The numbers in this table are calculated, not measured: Poisson's ratio, volume per atom and Young's modulus for 12 crystals of space group P6/mmm, from r2SCAN runs in the unnamed code.

```
crystal  Poisson's ratio  volume per atom (Å³)  Young's modulus (GPa)
ThAg2              0.319                 22.87                     98
Hf                 0.242                 22.05                    173
IrSn               0.288                 19.80                    222
LiPt5              0.321                 17.51                    192
CaCu5              0.311                 14.72                    118
NbSi2              0.357                 14.55                    141
MgCu2              0.309                 14.04                    106
HfNbB4             0.167                  9.54                    551
NbB2               0.211                  9.23                    514
TaB2               0.230                  9.11                    513
LiMgC12            0.207                  8.58                    300
VB2                0.164                  7.75                    597
```

The Poisson's ratio runs from 0.164 for VB2 up to 0.357 for NbSi2. Roughly speaking, Young's modulus runs against Poisson's ratio: a higher Poisson's ratio mostly goes with a lower Young's modulus. LiPt5 and MgCu2 don't fit this. The Poisson's ratio of LiPt5 is higher (0.321 vs. 0.309), but its Young's modulus of 192 GPa is higher than the 106 GPa of MgCu2. If we group the 4 crystals that contain boron on their own, their Poisson's ratio averages 0.193. The others average 0.294.